# Values of Young's modulus, band gap, density and Poisson's ratio across crystals of space group Cm

Below are calculated Young's modulus, band gap, density and Poisson's ratio for 10 crystals of space group Cm. The method throughout is LDA, and the code is the unnamed code.

| crystal | Young's modulus (GPa) | band gap (eV) | density (g/cm³) | Poisson's ratio |
|---|---|---|---|---|
| ScAlGa2O6 | 195.8 | 3.45 | 4.89 | 0.31 |
| Li3PSeS3 | 33.0 | 2.44 | 2.48 | 0.35 |
| HfTi2Pb3O9 | 118.1 | 2.08 | 9.15 | 0.34 |
| Li3PSe3S | 27.6 | 1.94 | 3.24 | 0.36 |
| Mg2HgSeS2 | 46.1 | 1.50 | 4.57 | 0.37 |
| B2PN | 482.5 | 1.05 | 3.28 | 0.16 |
| B4PN3 | 615.9 | 0.99 | 3.39 | 0.15 |
| Zn2HgSeS2 | 73.3 | 0.69 | 6.16 | 0.34 |
| Si7Ge3 | 148.3 | 0.43 | 3.38 | 0.22 |
| Si7Ge3SnC5 | 199.0 | 0.00 | 4.39 | 0.25 |

The Young's modulus and the Poisson's ratio mostly move in opposite directions here, with a few crystals out of step. For ScAlGa2O6 and Si7Ge3 the rule breaks down. The Young's modulus is 195.8 GPa for ScAlGa2O6 and 148.3 GPa for Si7Ge3, while the Poisson's ratio is 0.31 for ScAlGa2O6 and 0.22 for Si7Ge3, so the Poisson's ratio of ScAlGa2O6 is higher. The highest Poisson's ratio belongs to Mg2HgSeS2, with 0.37, and the lowest Poisson's ratio to B4PN3, with 0.15.